### Minimum direct gap, effective hole mass and effective electron mass of crystals that contain hafnium

This page collects calculated minimum direct gap, effective hole mass and effective electron mass for 10 crystals that contain hafnium. The calculations were carried out in the unnamed code at the r2SCAN level. The calculations were done on structures that had previously been relaxed with PBE. Unlike the other columns, the mean atomic mass follows directly from the formula.

```
crystal    structure  minimum direct gap (eV)  hole mass (mₑ)  electron mass (mₑ)  mean atomic mass (u)
Hf3Ge3N8         P-6                     1.90           1.364               0.327                    62
Zr2HfGeS8       Pmm2                     0.42           0.515               0.408                    58
Hf3Si3N8        Imm2                     1.76           0.667               0.501                    52
BaHfAl2O6     P4/mmm                     2.98           2.041               0.595                    47
Sr2ZrHfO6       I4/m                     4.44           2.314               0.679                    54
Zr2HfSiO8       Cmmm                     3.02           2.289               0.828                    43
HfSiC2          P3m1                     1.52           1.086               0.842                    58
HfSi6C7          R3m                     1.57           0.790               1.064                    31
KHf2BiO6        C2/m                     3.63           0.727               1.424                    70
HfO2          P2_1/c                     4.61           2.518               1.506                    70
```

When the crystals are compared by effective hole mass, those with the larger values are mostly found to have a larger minimum direct gap too. Hf3Ge3N8 and KHf2BiO6 go against this. Although the effective hole mass of Hf3Ge3N8 (1.364 mₑ) is larger than that of KHf2BiO6 (0.727 mₑ), a smaller minimum direct gap is obtained for Hf3Ge3N8: 1.90 eV against 3.63 eV. Another exception is given by HfSiC2 and Hf3Si3N8. The larger effective hole mass is found for HfSiC2 (1.086 mₑ against 0.667 mₑ), but its minimum direct gap of 1.52 eV is smaller than the 1.76 eV of Hf3Si3N8.